Take 9 crystals of space group C2/m. Their mean nearest-neighbour distance and density were worked out with PET-OMat-S in UPET 0.3.1, and that is what the table shows. We didn't calculate the mean atomic mass. You can read it off the chemical formula.

```
crystal       mean nearest-neighbour distance (Å)  mean atomic mass (u)  density (g/cm³)
TaAlO4                                       1.88                    45            6.226
Li3Al2NiO6                                   1.95                    19            3.785
Ti3SnO8                                      1.98                    33            4.829
ZrTi5N6                                      2.11                    35            5.687
NaAuO2                                       2.14                    63            7.405
Si7Sn                                        2.39                    39            2.972
LaFe2Ir2As12                                 2.43                    90            8.272
Pt6SiGe3                                     2.58                   142           14.515
Na2BiSbTe4                                   3.16                   111            5.570
```

If you run down the column, Pt6SiGe3 has the highest density at 14.515 g/cm³, and Si7Sn has the lowest at 2.972 g/cm³. There is a tendency here: where the mean atomic mass is higher, the density is usually higher too. The tendency does not hold for every pair. Si7Sn has the higher mean atomic mass (39 u against 33 u for Ti3SnO8), yet its density of 2.972 g/cm³ is lower than that of Ti3SnO8, at 4.829 g/cm³. Although the atoms in Si7Sn are heavier than those in Ti3SnO8, the volume per atom is 22.024 Å³ against 11.184 Å³, and that extra room is what makes Si7Sn the less dense crystal. Another exception shows up when you put Na2BiSbTe4 next to TaAlO4. The mean atomic mass of Na2BiSbTe4 is higher, 111 u to 45 u, while its density is lower, 5.570 g/cm³ to 6.226 g/cm³. The volume per atom explains it: 33.057 Å³ for Na2BiSbTe4 against 12.087 Å³ for TaAlO4. That outweighs the heavier atoms of Na2BiSbTe4, so Na2BiSbTe4 ends up less dense.